The table lists the minimum direct gap, electron affinity and ionisation energy of 11 films with (001) faces that contain oxygen, calculated with PBE in CP2K. Structural relaxation had been carried out beforehand with PBEsol, and those structures were used without change.

| crystal | crystal structure | film | minimum direct gap (eV) | electron affinity (eV) | ionisation energy (eV) |
|---|---|---|---|---|---|
| HfTiO4(001) | P2_1 | 5.0 Å | 2.8 | 2.0 | 4.653 |
| ZnWO4(001) | P2/c | 4.9 Å | 4.0 | 3.9 | 7.846 |
| CdSnO3(001) | Pnma | 8.2 Å | 0.7 | 5.9 | 6.553 |
| BiVO4(001) | I4_1/a | 5.8 Å | 2.7 | 4.6 | 7.288 |
| Al2SiO5(001) | Cmcm | 9.1 Å | 5.2 | 2.9 | 8.025 |
| Ti2GeSnO8(001) | Immm | 9.8 Å | 1.3 | 5.9 | 7.113 |
| MgHf2O5(001) | Cmcm | 15.5 Å | 4.0 | 1.6 | 5.447 |
| MoPbO4(001) | I4_1/a | 9.0 Å | 2.6 | 4.5 | 6.935 |
| ZrTiO4(001) | C2/m | 14.5 Å | 3.2 | 4.0 | 6.882 |
| AlGaCu2O4(001) | Pnnm | 5.8 Å | 1.0 | 3.8 | 4.771 |
| CaMgO4(001) | P2_1/c | 10.3 Å | 3.3 | 1.2 | 4.445 |

A tendency was seen for the minimum direct gap to be smaller in crystals with a larger electron affinity. For ZnWO4(001) and HfTiO4(001), the relation was reversed: ZnWO4(001) had the larger electron affinity (3.9 eV, compared with 2.0 eV), yet its minimum direct gap (4.0 eV) was larger than that of HfTiO4(001) (2.8 eV). Of the crystals in the table, Al2SiO5(001) had the largest minimum direct gap (5.2 eV) and CdSnO3(001) the smallest minimum direct gap (0.7 eV).